Each row gives the gap between filled and empty levels and maximum shift of a host atom of one of 7 tellurium interstitials, as calculated with PBE in VASP.

```
crystal     crystal structure                                                                        defect  gap between filled and empty levels (eV)  max. shift of a host atom (Å)
Mg8TeSe3S4               P3m1                                             Te interstitial, cell of 49 atoms                                      1.61                            1.8
Na2Te            antifluorite                                             Te interstitial, cell of 25 atoms                                      1.25                            1.2
ZnHgTeS                   R3m                                             Te interstitial, cell of 29 atoms                                      0.19                            1.0
ZnCdHgTe3                Imm2                                             Te interstitial, cell of 31 atoms                                      0.13                            1.0
MgTe                   Cmc2_1  Te interstitial, +1.5% biaxial strain in the (10-10) plane, cell of 33 atoms                                      1.74                            1.5
MgZnTeSe                 P3m1                                             Te interstitial, cell of 37 atoms                                      0.67                            1.5
GeSb4Te7                P-3m1                                             Te interstitial, cell of 37 atoms                                      0.27                            1.1
```

The tendency is clear but not strict: a larger gap between filled and empty levels usually means a larger maximum shift of a host atom. An exception: the Te interstitial in Na2Te, with gap between filled and empty levels 1.25 eV, has a maximum shift of a host atom of 1.2 Å, while the Te interstitial in MgZnTeSe, with gap between filled and empty levels 0.67 eV, has 1.5 Å. So the Te interstitial in Na2Te has the larger gap between filled and empty levels, but its maximum shift of a host atom is smaller. The mean maximum shift of a host atom is 1.6 Å among the 3 crystals that contain magnesium and 1.1 Å among the rest.